# Calculated density of states near the Fermi level and work function for films with (010) faces

Below you'll find density of states near the Fermi level and work function for 8 films with (010) faces. These are calculated values (PBE, run in GPAW). Structural relaxation was done separately, with PBEsol, before any of these values were calculated.

| crystal | crystal structure | film | DOS within 0.2 eV of the Fermi level (states/eV per atom) | work function (eV) |
|---|---|---|---|---|
| TaWMo2Si8(010) | Cmm2 | 7.9 Å | 0.448 | 4.37 |
| ZrSi(010) | Pnma | 3.8 Å | 0.598 | 3.86 |
| TiSi(010) | Cmmm | 16.5 Å | 0.638 | 3.59 |
| Pt6Te5S(010) | Cm | 11.7 Å | 0.360 | 4.79 |
| CuPtSn2(010) | Pnnm | 10.5 Å | 0.558 | 4.32 |
| NiPt2Ir(010) | – | 8 Å, Ni at the surface | 1.428 | 5.08 |
| VW2Si6(010) | C2/m | 4.5 Å | 0.663 | 4.48 |
| Ca2AgGe(010) | Amm2 | 3.9 Å | 0.623 | 2.31 |

There's no clear trend linking the work function to the density of states near the Fermi level among these crystals. The density of states near the Fermi level ranges from 0.360 states/eV per atom for Pt6Te5S(010) up to 1.428 states/eV per atom for NiPt2Ir(010).